## Worked example: the mean nearest-neighbour distance and formation energy of crystals of space group P4mm

Here we look at 10 crystals of space group P4mm. Their mean nearest-neighbour distance and formation energy, as listed below, are results of calculations with MACE-MPA-0, performed in MACE. Unlike the other columns, the mean atomic mass does not come from the calculations but from the formula of each crystal.

```
crystal     mean nearest-neighbour distance (Å)  mean atomic mass (u)  formation energy (eV/atom)
Co3Ag3Sb2                                 2.663                 92.99                        0.14
MnCu3Sb2                                  2.646                 81.52                        0.05
NiPtRu2                                   2.633                113.98                        0.03
Fe2CoPt                                   2.542                 91.43                       −0.10
Al3Ni2Cu3                                 2.487                 48.62                       −0.22
Al2NiCu                                   2.476                 44.05                       −0.31
ZrTaZnPt                                  2.803                133.16                       −0.36
NbCr2WN2                                  2.083                 68.13                       −0.50
HfRuPb2O6                                 2.140                 79.00                       −1.89
BaCaTiNbO6                                2.136                 41.42                       −3.05
```

The table suggests a connection between mean nearest-neighbour distance and formation energy. Crystals with a larger mean nearest-neighbour distance usually show a higher formation energy as well. Not every crystal fits this picture. For ZrTaZnPt the mean nearest-neighbour distance is 2.803 Å, which is larger than the 2.633 Å of NiPtRu2, but for NiPtRu2 the formation energy is 0.03 eV/atom, and that of ZrTaZnPt, −0.36 eV/atom, is lower.